### Table of substitution energy and distance to the site's neighbours for point defects in crystals that contain ruthenium

Calculations with MACE-MPA-0 in MACE gave substitution energy and distance to the site's neighbours for 20 point defects in crystals that contain ruthenium. The table collects the results.

| crystal | crystal structure | defect | substitution energy (eV) | mean distance to neighbours (Å) |
|---|---|---|---|---|
| Sr2TiRuO6 | P4/mmm | N-doped, cell of 40 atoms | 2.3 | 1.819 |
| HfIrRu2O8 | Immm | N-doped, cell of 24 atoms | 3.5 | 1.981 |
| BaSrRu2O6 | Amm2 | Cl-doped, cell of 30 atoms | 1.8 | 2.254 |
| AlCuRu | half-Heusler | Ga-doped, cell of 24 atoms | 0.3 | 2.453 |
| Ru4SiGe3 | R3 | Al-doped, cell of 32 atoms | -0.1 | 2.531 |
| AlRu | CsCl type | Mo-doped, cell of 32 atoms | 0.6 | 2.596 |
| CoRu | P4/mmm | Cu-doped, cell of 32 atoms | 0.1 | 2.596 |
| YAl2Ru3 | P6/mmm | Sb-doped, cell of 36 atoms | 0.7 | 2.597 |
| LaRu2P2 | I4/mmm | Sb-doped, cell of 25 atoms | 1.3 | 2.612 |
| TaRuSb | half-Heusler | Ir-doped, cell of 24 atoms | -0.2 | 2.696 |
| Ti4NbRu5 | P4/m | Mo-doped, cell of 30 atoms | 2.2 | 2.702 |
| Ru6WMo | P-6m2 | Fe-doped, cell of 24 atoms | 0.5 | 2.711 |
| TaNbRu2 | P4/mmm | Zr-doped, cell of 32 atoms | -0.1 | 2.745 |
| Ru | fcc | Zn-doped, cell of 27 atoms | 0.2 | 2.757 |
| AlRu2Mo | Heusler | In-doped, cell of 32 atoms | 1.8 | 2.759 |
| TaRu | R-3m | Ti-doped, cell of 32 atoms | -0.6 | 2.820 |
| Ru4Si3Ge | R3 | Sb-doped, cell of 32 atoms | 1.7 | 2.820 |
| Ti2NbAlRu4 | R-3m | Zn-doped, cell of 32 atoms | 1.4 | 2.837 |
| Al2Ru | P4/mmm | Sn-doped, cell of 24 atoms | 1.0 | 2.849 |
| Ti2Al2RhRu3 | P4/mmm | Pd-doped, cell of 32 atoms | 0.6 | 2.857 |

The distance to the site's neighbours is largest for Pd-doped Ti2Al2RhRu3 (2.857 Å). It is smallest for N-doped Sr2TiRuO6 (1.819 Å). Across this table, knowing the substitution energy of a crystal says little about its distance to the site's neighbours. Each defect is neutral. Atoms added or removed are taken from or given to the pure elements.